# Table of density of states near the Fermi level, density and volume per atom for crystals that contain tungsten

This page collects calculated density of states near the Fermi level, density and volume per atom for 9 crystals that contain tungsten. The calculations used r2SCAN in VASP. Mean atomic masses were not calculated. They were taken from the formulas.

| crystal | structure | mean atomic mass (u) | DOS within 0.2 eV of the Fermi level (states/eV per atom) | density (g/cm³) | volume per atom (Å³) |
|---|---|---|---|---|---|
| Al3WN2 | Imm2 | 48.8 | 0.4 | 7.1 | 11.35 |
| HfTi2WC4 | C2/m | 63.3 | 0.3 | 9.8 | 10.69 |
| TaCrWN3 | P3m1 | 76.5 | 0.4 | 12.5 | 10.15 |
| WMoN2 | Pmma | 77.0 | 0.4 | 12.7 | 10.06 |
| TiWC | P3m1 | 81.2 | 0.2 | 10.8 | 12.53 |
| WMoN | P2/m | 97.9 | 0.5 | 13.5 | 12.06 |
| HfWSi2 | Pmc2_1 | 104.6 | 0.6 | 11.3 | 15.42 |
| W2C | Pnnm | 126.6 | 0.5 | 16.8 | 12.48 |
| PdPtW6 | P4/mmm | 175.6 | 0.7 | 18.9 | 15.42 |

- In this table, volume per atom and mean atomic mass tend to rise together.
- The tendency does not hold for Al3WN2 compared with WMoN2. Al3WN2 has the larger volume per atom, 11.35 Å³ against 10.06 Å³. Its mean atomic mass of 48.8 u is still lower than the 77.0 u of WMoN2.
- The mean volume per atom is 10.91 Å³ for the 4 crystals that contain nitrogen. It is 13.31 Å³ for all other entries.